## Ionisation energy and electron affinity of films that contain tellurium

We take 7 films that contain tellurium and compare their ionisation energy and electron affinity, calculated with PW91 using GPAW 26.7.0. The atoms sit where a prior PBEsol relaxation put them.

| crystal | crystal structure | film | ionisation energy (eV) | electron affinity (eV) |
|---|---|---|---|---|
| TeO2(001) | – | 9 Å, Te at the surface | 5.317 | 2.9 |
| ZnCd2Te3(11-20) | P3m1 | 4.5 Å | 5.331 | 3.0 |
| TaBiTe4(100) | Pmn2_1 | 3.9 Å | 5.254 | 3.5 |
| PbTe(001) | rock salt | 16.1 Å | 4.414 | 3.6 |
| GeTe(11-20) | R3m | 10.4 Å | 4.731 | 4.2 |
| Sc2GeTe3Se(100) | Imm2 | 11.4 Å | 4.766 | 4.2 |
| Cs2TeI6(111) | Fm-3m | 20.1 Å | 5.673 | 4.4 |

There is no clear pattern between electron affinity and ionisation energy across these crystals.